The 14 crystals that contain chromium below are listed with their maximum atomic spin moment and formation energy, computed by PBEsol in Quantum ESPRESSO 7.5. The mean atomic mass is fixed by the formula and does not depend on the calculations.

```json
[
  {"crystal": "Cr2Te3", "structure": "P-31c", "max. spin moment of an atom (μB)": 3.01, "mean atomic mass (u)": 97.4, "formation energy (eV/atom)": -0.130},
  {"crystal": "CrSb", "structure": "zinc blende", "max. spin moment of an atom (μB)": 3.04, "mean atomic mass (u)": 86.9, "formation energy (eV/atom)": 0.754},
  {"crystal": "LaCrGe3", "structure": "P6_3/mmc", "max. spin moment of an atom (μB)": 1.37, "mean atomic mass (u)": 81.8, "formation energy (eV/atom)": -0.507},
  {"crystal": "Cs2CrS2", "structure": "Ibam", "max. spin moment of an atom (μB)": 3.14, "mean atomic mass (u)": 76.4, "formation energy (eV/atom)": -0.860},
  {"crystal": "Hf2CrN3", "structure": "C2/c", "max. spin moment of an atom (μB)": 2.01, "mean atomic mass (u)": 75.2, "formation energy (eV/atom)": -1.458},
  {"crystal": "Cr3Fe3Ge2", "structure": "Amm2", "max. spin moment of an atom (μB)": 2.03, "mean atomic mass (u)": 58.6, "formation energy (eV/atom)": -0.022},
  {"crystal": "Rb4CrS4", "structure": "P-43m", "max. spin moment of an atom (μB)": 1.69, "mean atomic mass (u)": 58.0, "formation energy (eV/atom)": -0.947},
  {"crystal": "Zr3HfCr2N6", "structure": "P-62m", "max. spin moment of an atom (μB)": 1.25, "mean atomic mass (u)": 53.3, "formation energy (eV/atom)": -1.294},
  {"crystal": "CrMo2N3", "structure": "R-3", "max. spin moment of an atom (μB)": 0.43, "mean atomic mass (u)": 47.7, "formation energy (eV/atom)": -0.639},
  {"crystal": "Cr3Mo4N7", "structure": "C2/m", "max. spin moment of an atom (μB)": 2.19, "mean atomic mass (u)": 45.6, "formation energy (eV/atom)": -0.466},
  {"crystal": "CrCuSn2O6", "structure": "R3", "max. spin moment of an atom (μB)": 2.39, "mean atomic mass (u)": 44.9, "formation energy (eV/atom)": -1.449},
  {"crystal": "ZnCr4FeS8", "structure": "F-43m", "max. spin moment of an atom (μB)": 2.97, "mean atomic mass (u)": 41.8, "formation energy (eV/atom)": -0.671},
  {"crystal": "Ti4CrAlN2", "structure": "P-6m2", "max. spin moment of an atom (μB)": 2.13, "mean atomic mass (u)": 37.3, "formation energy (eV/atom)": -1.069},
  {"crystal": "Cr2CuO4", "structure": "spinel", "max. spin moment of an atom (μB)": 2.19, "mean atomic mass (u)": 33.1, "formation energy (eV/atom)": -1.651}
]
```

The formation energy does not follow the maximum atomic spin moment in any consistent way here. Cs2CrS2 has the largest maximum atomic spin moment in the table, 3.14 μB. The smallest is that of CrMo2N3, 0.43 μB.